**Mean nearest-neighbour distance, surface energy, band gap and electron affinity for films with (110) faces that contain phosphorus**

The table lists mean nearest-neighbour distance, surface energy, band gap and electron affinity for 12 films with (110) faces that contain phosphorus, calculated with PBEsol in GPAW.

```json
[
  {"crystal": "AgAsPI(110)", "crystal structure": "Pmm2", "film": "5.5 Å", "mean nearest-neighbour distance (Å)": 2.4094, "surface energy (J/m²)": 0.096, "band gap (eV)": 0.332, "electron affinity (eV)": 4.487},
  {"crystal": "In2AsP(110)", "crystal structure": "I-42d", "film": "4.2 Å", "mean nearest-neighbour distance (Å)": 2.5163, "surface energy (J/m²)": 0.514, "band gap (eV)": 1.586, "electron affinity (eV)": 3.656},
  {"crystal": "MgGeP2(110)", "crystal structure": "I-42d", "film": "4.1 Å", "mean nearest-neighbour distance (Å)": 2.2927, "surface energy (J/m²)": 0.682, "band gap (eV)": 1.338, "electron affinity (eV)": 4.305},
  {"crystal": "GaP(110)", "crystal structure": "zinc blende", "film": "3.9 Å", "mean nearest-neighbour distance (Å)": 2.3075, "surface energy (J/m²)": 0.698, "band gap (eV)": 1.808, "electron affinity (eV)": 3.826},
  {"crystal": "InP(110)", "crystal structure": "zinc blende", "film": "22.9 Å", "mean nearest-neighbour distance (Å)": 2.5316, "surface energy (J/m²)": 0.704, "band gap (eV)": 0.872, "electron affinity (eV)": 4.294},
  {"crystal": "CdGeP2(110)", "crystal structure": "I-42d", "film": "6.1 Å", "mean nearest-neighbour distance (Å)": 2.3462, "surface energy (J/m²)": 0.745, "band gap (eV)": 0.558, "electron affinity (eV)": 4.891},
  {"crystal": "In3As2P(110)", "crystal structure": "C222_1", "film": "11.4 Å", "mean nearest-neighbour distance (Å)": 2.5890, "surface energy (J/m²)": 0.799, "band gap (eV)": 0.958, "electron affinity (eV)": 3.996},
  {"crystal": "ZnSnP2(110)", "crystal structure": "I-42d", "film": "8.0 Å", "mean nearest-neighbour distance (Å)": 2.3758, "surface energy (J/m²)": 0.803, "band gap (eV)": 0.625, "electron affinity (eV)": 4.547},
  {"crystal": "ZnGeP2(110)", "crystal structure": "I-42d", "film": "7.7 Å", "mean nearest-neighbour distance (Å)": 2.3005, "surface energy (J/m²)": 0.874, "band gap (eV)": 0.600, "electron affinity (eV)": 4.705},
  {"crystal": "AlP(110)", "crystal structure": "zinc blende", "film": "9.7 Å", "mean nearest-neighbour distance (Å)": 2.3457, "surface energy (J/m²)": 0.998, "band gap (eV)": 0.911, "electron affinity (eV)": 4.814},
  {"crystal": "ScP(110)", "crystal structure": "rock salt", "film": "3.7 Å", "mean nearest-neighbour distance (Å)": 2.4862, "surface energy (J/m²)": 1.472, "band gap (eV)": 0.658, "electron affinity (eV)": 4.015},
  {"crystal": "BP(110)", "crystal structure": "zinc blende", "film": "19.2 Å", "mean nearest-neighbour distance (Å)": 1.9418, "surface energy (J/m²)": 2.206, "band gap (eV)": 0.268, "electron affinity (eV)": 5.206}
]
```

Of all entries, BP(110) has the largest electron affinity (5.206 eV) and In2AsP(110) the smallest (3.656 eV). A larger electron affinity tends to go with a smaller band gap. Against this tendency, the electron affinity of AlP(110) exceeds that of AgAsPI(110) (4.814 eV against 4.487 eV), while its band gap is larger: 0.911 eV against 0.332 eV. For the 3 crystals that contain indium, the mean electron affinity comes to 3.982 eV. The remaining crystals give 4.533 eV.